# Volume per atom and Poisson's ratio for a set of crystals that contain silver

For 13 crystals that contain silver, we calculated the volume per atom and Poisson's ratio with PET-OMat-S as implemented in UPET 0.3.1.

| crystal | volume per atom (Å³) | Poisson's ratio |
|---|---|---|
| Co2CuAg3Sn2 (Amm2) | 16.52 | 0.39 |
| Al8Ag3Au4Pt (P1) | 17.31 | 0.37 |
| TlFeAg2S4 (I-4) | 23.62 | 0.37 |
| LiAg (CsCl type) | 16.10 | 0.36 |
| TiCu2Ag (Heusler) | 14.34 | 0.36 |
| NiCu2Ag (P4/mmm) | 12.97 | 0.35 |
| Al8AgAu4Pt3 (P1) | 17.02 | 0.35 |
| CoNi3Cu8Ag4 (P3m1) | 13.16 | 0.34 |
| Li3GdAg4 (Im-3m) | 19.59 | 0.34 |
| CsK3Ag2Bi2 (Pm) | 39.75 | 0.32 |
| Ga4Ag2As2SeS3 (C2) | 23.40 | 0.31 |
| Li3Be4AgP4 (I4mm) | 13.43 | 0.29 |
| TaCoAgRu (Pmmm) | 14.64 | 0.28 |

Of all crystals listed, Co2CuAg3Sn2 has the highest Poisson's ratio (0.39), while TaCoAgRu has the lowest Poisson's ratio (0.28). The volume per atom does not follow the Poisson's ratio in any clear way here.